## Computed electron affinity, ionisation energy and minimum direct gap across single layers

For each of 7 single layers, the table gives the electron affinity, ionisation energy and minimum direct gap as calculated with WC in PySCF 2.15.1. The geometries used were relaxed with PBE+D3(BJ) in advance.

```
crystal  electron affinity (eV)  ionisation energy (eV)  minimum direct gap (eV)
WSe2                        3.4                   5.065                      1.7
MoSe2                       3.8                   5.369                      1.6
MoS2                        4.2                   5.992                      1.8
PtSe2                       4.3                   5.678                      1.6
PtSnSe4                     4.6                   5.441                      1.3
PtSnS4                      4.8                   6.071                      1.8
TiSe2                       5.6                   6.100                      0.8
```

As a tendency, a higher ionisation energy goes with a larger electron affinity. MoS2 and PtSnSe4 run against this: MoS2 has the higher ionisation energy (5.992 eV against 5.441 eV), yet its electron affinity is smaller, 4.2 eV against 4.6 eV.